The table lists lattice parameter b and lattice parameter a for 14 crystals of space group Pm. All values were calculated with MS2 in GPAW.

| crystal | b (Å) | a (Å) |
|---|---|---|
| Si5Ge3C4 | 2.9669 | 4.8596 |
| CoNi3Si2Ge2 | 3.3455 | 5.1974 |
| Ni3PdSi2Ge2 | 3.3908 | 5.3858 |
| Ni3IrSi2Ge2 | 3.3934 | 5.3026 |
| Ni2Ir2Si3Ge | 3.4682 | 5.2185 |
| TaNb2PdSi4 | 3.5867 | 5.3399 |
| TiNb2PdSi4 | 3.6008 | 5.1686 |
| ZrNb2PdSi4 | 3.6691 | 4.9870 |
| Ga3InAs2N2 | 3.6697 | 6.1131 |
| Zn5HgS6 | 3.8619 | 6.7225 |
| Zn3Cd2HgS6 | 3.9604 | 6.9598 |
| Ga3In3As5N | 4.0306 | 7.0080 |
| Cd5HgS6 | 4.1626 | 7.2033 |
| GaInSbAs | 4.3105 | 7.4674 |

As a rule, the entries with a larger lattice parameter a are also those with a larger lattice parameter b. Ni3PdSi2Ge2 and ZrNb2PdSi4 go against this: Ni3PdSi2Ge2 has the larger lattice parameter a of the two (5.3858 Å against 4.9870 Å), yet its lattice parameter b is smaller, 3.3908 Å against 3.6691 Å. A mean lattice parameter a of 5.1824 Å holds for the 8 crystals that contain silicon, against 6.9123 Å for the rest.